Crystals that contain hafnium: density of states near the Fermi level and Fermi velocity

Here you find calculated density of states near the Fermi level and Fermi velocity for 13 crystals that contain hafnium. The method is LDA, and the program is FLEUR MaX-R8.1. We did not relax the structures with the same method. The relaxation was done before, with PBEsol. The mean atomic mass is not a calculated result. It follows from the formula.

```
crystal           DOS within 0.2 eV of the Fermi level (states/eV per atom)  mean atomic mass (u)  mean Fermi velocity (×10⁵ m/s)
ZrHfN2 (P4/mmm)                                                        0.31                 74.43                            10.1
ZrHfCN (R3m)                                                           0.24                 73.93                             8.4
HfTiC2 (P4/mmm)                                                        0.15                 62.59                             5.2
HfNbCN (P3m1)                                                          0.18                 74.35                             4.8
HfAl (Cmcm)                                                            0.60                102.74                             4.6
ZrHfSi2 (Pmmm)                                                         0.45                 81.47                             4.4
HfTaC (R3m)                                                            0.61                123.82                             4.1
Hf2Cu (I4/mmm)                                                         0.49                140.18                             4.1
HfWSiC (R3m)                                                           0.40                100.61                             3.9
HfTiGe2 (Amm2)                                                         0.46                 92.90                             3.8
HfMoCN (P3m1)                                                          0.35                 75.11                             3.6
HfCrFe2 (P4/mmm)                                                       1.07                 85.54                             2.2
HfFeCoNi (Pmm2)                                                        1.01                 87.99                             2.1
```

Compare the mean atomic mass and density of states near the Fermi level columns. Mostly, where the mean atomic mass is higher, the density of states near the Fermi level is higher too. Take Hf2Cu and HfCrFe2. The mean atomic mass of Hf2Cu is higher (140.18 u vs. 85.54 u), but its density of states near the Fermi level is lower (0.49 states/eV per atom vs. 1.07 states/eV per atom). This goes against the trend.

There is a further exception. HfAl has a higher mean atomic mass than HfFeCoNi, 102.74 u against 87.99 u. Its density of states near the Fermi level, however, is lower. The values are 0.60 states/eV per atom for HfAl and 1.01 states/eV per atom for HfFeCoNi. Group the crystals by whether they contain nitrogen. The 4 that do have a mean density of states near the Fermi level of 0.27 states/eV per atom. Those that do not have a mean of 0.58 states/eV per atom. The density of states near the Fermi level spans from 0.15 states/eV per atom for HfTiC2 to 1.07 states/eV per atom for HfCrFe2.